Calculated band gap and effective hole mass of single layers that contain sulfur

Here we compare 8 single layers that contain sulfur. For each one the table gives the band gap and effective hole mass. The values come from PBE calculations in GPAW. The crystal structures come from an earlier relaxation with LDA.

| crystal | band gap (eV) | hole mass (mₑ) |
|---|---|---|
| WS2 | 2.0 | 0.41 |
| MoS2 | 1.8 | 0.57 |
| PtSnS4 | 1.2 | 0.46 |
| SnSeS | 1.0 | 0.47 |
| SnS2 | 0.8 | 0.46 |
| Pt2Sn2Se5S3 | 0.8 | 0.38 |
| HfSeS | 0.7 | 0.20 |
| Ba2GeSnS4 | 0.6 | 0.30 |

As a rule, a larger band gap comes with a larger effective hole mass. The rule is a tendency, not a law. SnSeS has a band gap of 1.0 eV and an effective hole mass of 0.47 mₑ. WS2 has a larger band gap, 2.0 eV. Its effective hole mass, 0.41 mₑ, is nonetheless smaller. This pair goes against the trend. The mean band gap is 0.9 eV for the 5 crystals that contain tin and 1.5 eV for all others.